The following 13 crystals that contain oxygen are shown with maximum zone-centre phonon frequency without LO shift, refractive index, static permittivity and density. The calculations used PBEsol and were run in the unnamed plane-wave code.

<table>
<tr><th>crystal</th><th>max. phonon at Γ, no LO shift (cm⁻¹)</th><th>long-wavelength refractive index</th><th>static relative permittivity</th><th>density (g/cm³)</th></tr>
<tr><td>LiNbO2 (P6_3/mmc)</td><td>704.0</td><td>2.923</td><td>14.9</td><td>5.817</td></tr>
<tr><td>TiO2 (Pbca)</td><td>843.6</td><td>2.659</td><td>64.4</td><td>4.156</td></tr>
<tr><td>NbSbO4 (Pna2_1)</td><td>880.8</td><td>2.524</td><td>66.8</td><td>5.739</td></tr>
<tr><td>Ba2ScBiO6 (R-3)</td><td>698.5</td><td>2.276</td><td>29.3</td><td>7.144</td></tr>
<tr><td>Ba2PbO4 (I4/mmm)</td><td>557.2</td><td>2.268</td><td>35.7</td><td>7.412</td></tr>
<tr><td>Ga2CdO4 (spinel)</td><td>692.5</td><td>2.150</td><td>11.7</td><td>6.555</td></tr>
<tr><td>GaI3O9 (P6_3)</td><td>792.0</td><td>2.135</td><td>10.1</td><td>5.334</td></tr>
<tr><td>Ba2YSbO6 (Fm-3m)</td><td>750.0</td><td>2.083</td><td>26.4</td><td>6.520</td></tr>
<tr><td>HfSnO4 (Cm)</td><td>853.6</td><td>2.014</td><td>11.2</td><td>6.982</td></tr>
<tr><td>SrO (P6_3/mmc)</td><td>316.6</td><td>1.850</td><td>10.3</td><td>4.335</td></tr>
<tr><td>Ca2PH3O6 (P-62m)</td><td>3717.6</td><td>1.841</td><td>13.7</td><td>2.840</td></tr>
<tr><td>TiO2 (Fd-3m)</td><td>991.2</td><td>1.792</td><td>7.2</td><td>1.833</td></tr>
<tr><td>SnO2 (I-42d)</td><td>793.8</td><td>1.741</td><td>5.8</td><td>3.778</td></tr>
</table>

- NbSbO4 has the highest static permittivity in the table, 66.8. SnO2 has the lowest static permittivity, 5.8.
- In general, the higher the static permittivity, the higher the refractive index.
- Not every pair fits. For Ca2PH3O6 the static permittivity is 13.7, for GaI3O9 it is 10.1, so Ca2PH3O6 has the higher static permittivity. Its refractive index, 1.841, is still lower than that of GaI3O9, 2.135.
- Ba2PbO4 and LiNbO2 likewise do not follow the tendency. With 35.7, the static permittivity of Ba2PbO4 is higher than the 14.9 of LiNbO2. Its refractive index of 2.268 is nonetheless lower than 2.923.